For 8 crystals of space group P-6m2 that contain nitrogen, we calculated the lattice parameter a and density with PBE+D3(BJ), using GPAW. The results are collected in the following table.

```
crystal	a (Å)	density (g/cm³)
ZnSnN2	3.447	5.962
TiBeN2	3.135	3.188
NbMoBr2N2	3.092	6.880
BeGeN2	3.068	4.267
AlB2PN2	2.997	2.317
ScB3N4	2.849	2.624
AlB3N4	2.710	2.248
AlB2N3	2.696	2.380
```

The lattice parameter a is largest for ZnSnN2 (3.447 Å) and smallest for AlB2N3 (2.696 Å). On the whole, a higher density tends to come with a larger lattice parameter a. This does not hold for NbMoBr2N2 and ZnSnN2. The density of NbMoBr2N2 is higher (6.880 g/cm³ against 5.962 g/cm³), but its lattice parameter a of 3.092 Å is smaller than the 3.447 Å of ZnSnN2. Splitting the table helps here: the 4 crystals that contain boron have an average lattice parameter a of 2.813 Å, the other crystals one of 3.186 Å.